The table lists the calculated density, elastic constant C11 and lattice parameter a of 13 crystals of space group P6_3/mmc, obtained with optB88-vdW in CP2K.

| crystal | density (g/cm³) | C11 (GPa) | a (Å) |
|---|---|---|---|
| InSe | 5.189 | 59.60 | 4.095 |
| Sn | 5.251 | 62.33 | 4.729 |
| ReTe2 | 8.784 | 96.70 | 3.749 |
| Ge | 4.978 | 112.52 | 4.087 |
| LiTaTe2 | 7.928 | 114.65 | 3.827 |
| WTe2 | 8.947 | 124.06 | 3.612 |
| LiTaSe2 | 7.823 | 159.04 | 3.530 |
| MoSe2 | 6.497 | 162.14 | 3.356 |
| WSe2 | 8.873 | 180.87 | 3.333 |
| Si | 2.291 | 183.76 | 3.853 |
| GaP | 3.299 | 183.81 | 3.936 |
| WS2 | 7.466 | 239.77 | 3.190 |
| BP | 2.135 | 398.19 | 3.213 |

Crystals with a larger lattice parameter a generally have a lower elastic constant C11. The tendency does not hold for GaP and WTe2: the lattice parameter a of GaP is larger (3.936 Å against 3.612 Å), while its elastic constant C11 is higher (183.81 GPa against 124.06 GPa). The comparison of Si with LiTaSe2 also runs counter to the tendency. The lattice parameter a of Si is larger (3.853 Å against 3.530 Å), while its elastic constant C11 (183.76 GPa) is higher than that of LiTaSe2 (159.04 GPa). The highest elastic constant C11, 398.19 GPa, belongs to BP, the lowest, 59.60 GPa, to InSe.